Here are 13 crystals that contain chlorine with their volume per atom and density, calculated with PET-OMat-S using UPET. The mean atomic mass in the table is not a calculated result. It follows directly from the formula.

<table>
<tr><th>crystal</th><th>structure</th><th>volume per atom (Å³)</th><th>mean atomic mass (u)</th><th>density (g/cm³)</th></tr>
<tr><td>CaHClO</td><td>P6_3mc</td><td>16.4</td><td>23.1</td><td>2.3</td></tr>
<tr><td>Na2ClF</td><td>P4/mmm</td><td>18.8</td><td>25.1</td><td>2.2</td></tr>
<tr><td>Li2ICl</td><td>R-3m</td><td>22.2</td><td>44.1</td><td>3.3</td></tr>
<tr><td>K2LuAgCl6</td><td>Fm-3m</td><td>29.7</td><td>57.4</td><td>3.2</td></tr>
<tr><td>Cu3AuCl4</td><td>I4/mmm</td><td>18.3</td><td>66.2</td><td>6.0</td></tr>
<tr><td>SmClO</td><td>P4/nmm</td><td>18.2</td><td>67.3</td><td>6.1</td></tr>
<tr><td>Cs3Sb2Cl9</td><td>P-3m1</td><td>36.0</td><td>68.7</td><td>3.2</td></tr>
<tr><td>Ta2Cu2P3Cl3</td><td>Amm2</td><td>18.2</td><td>68.8</td><td>6.3</td></tr>
<tr><td>Ce2Br3Cl3</td><td>Pm</td><td>29.2</td><td>78.3</td><td>4.4</td></tr>
<tr><td>Ag2BrCl</td><td>R-3m</td><td>23.4</td><td>82.8</td><td>5.9</td></tr>
<tr><td>Cs2Sn2Br3Cl3</td><td>P4mm</td><td>38.7</td><td>84.9</td><td>3.6</td></tr>
<tr><td>Cs2CdPbBr3Cl3</td><td>Cmmm</td><td>36.7</td><td>93.1</td><td>4.2</td></tr>
<tr><td>Bi3Sb4Cl3</td><td>C2/m</td><td>33.7</td><td>122.0</td><td>6.0</td></tr>
</table>

Cs2Sn2Br3Cl3 has the largest volume per atom in the table, at 38.7 Å³, and CaHClO the smallest, at 16.4 Å³. There is a tendency for a larger volume per atom to come with a higher mean atomic mass. Against this, K2LuAgCl6 has a larger volume per atom than Ta2Cu2P3Cl3 (29.7 Å³ against 18.2 Å³), while its mean atomic mass is lower: 57.4 u against 68.8 u. Taking the 3 crystals that contain caesium, the mean volume per atom is 37.1 Å³, against 22.8 Å³ for the rest.